# Calculated values of density, mean nearest-neighbour distance and degree of spin polarisation near the Fermi level for crystals of three elements

Listed below are the density, mean nearest-neighbour distance and degree of spin polarisation near the Fermi level of 6 crystals of three elements, as calculated with BLYP in SIESTA.

```
crystal	structure	density (g/cm³)	mean nearest-neighbour distance (Å)	degree of spin polarisation (%)
V3CrO6	R3	4.838	1.9982	14
CoAgO2	P4/mmm	6.907	2.2345	72
NbVO4	Cmmm	4.987	2.0221	85
Mn3CrO6	R3	5.041	1.9677	99
TiVO4	Cmmm	4.226	1.9535	100
HfVO4	Cmmm	6.910	1.9918	100
```

In most cases, the mean nearest-neighbour distance is smaller where the degree of spin polarisation near the Fermi level is higher. Counter to the trend, CoAgO2 shows a mean nearest-neighbour distance of 2.2345 Å, which is larger than the 1.9982 Å found for V3CrO6, even though CoAgO2 has the higher degree of spin polarisation near the Fermi level (72 % against 14 %).